## Results: minimum direct gap, electron affinity, ionisation energy and mean nearest-neighbour distance of films with (001) faces that contain nitrogen

This section reports the minimum direct gap, electron affinity, ionisation energy and mean nearest-neighbour distance of 10 films with (001) faces that contain nitrogen. The values were calculated with VASP 6.6.1, using r2SCAN.

| crystal | crystal structure | film | minimum direct gap (eV) | electron affinity (eV) | ionisation energy (eV) | mean nearest-neighbour distance (Å) |
|---|---|---|---|---|---|---|
| YN(001) | rock salt | 22.1 Å | 0.57 | 2.784 | 3.4 | 2.4049 |
| Sc2AlN3(001) | I4/mmm | 19.6 Å | 0.53 | 2.617 | 3.1 | 2.0702 |
| Hf2N2O(001) | C2/c | 7.2 Å | 3.54 | 3.875 | 7.4 | 2.0451 |
| InAlN2(001) | – | 8 Å, In at the surface | 1.83 | 1.465 | 1.8 | 2.0205 |
| ScAlN2(001) | – | 8 Å, Sc at the surface | 0.74 | 1.647 | 2.4 | 2.0173 |
| GaAlN2(001) | – | 8 Å, Ga at the surface | 3.28 | 3.027 | 4.2 | 2.0170 |
| AlN(001) | – | 8 Å, Al at the surface | 3.84 | 1.119 | 5.0 | 2.0058 |
| AlGaInN3(001) | P2_1 | 9.8 Å | 2.02 | 4.294 | 6.3 | 1.8986 |
| HfMoN2O2(001) | C2/m | 13.0 Å | 1.57 | 5.835 | 7.3 | 1.8788 |
| SiN2(001) | Pa-3 | 11.1 Å | 3.97 | 2.249 | 6.1 | 1.6040 |

The lowest ionisation energy was calculated for InAlN2(001), 1.8 eV, whereas Hf2N2O(001) reaches the highest ionisation energy in the set, 7.4 eV. When the crystals are compared in pairs, the one with the higher ionisation energy usually also has the larger electron affinity.

This does not hold for AlN(001) compared with Sc2AlN3(001). With a higher ionisation energy, 5.0 eV versus 3.1 eV, AlN(001) nonetheless has a smaller electron affinity, 1.119 eV versus 2.617 eV. Hf2N2O(001) and HfMoN2O2(001) have nearly the same ionisation energy (7.4 eV and 7.3 eV) but clearly different electron affinities (3.875 eV and 5.835 eV). Averaged over the 6 crystals that contain aluminium, the ionisation energy is 3.8 eV. For the remaining crystals the mean is 6.0 eV.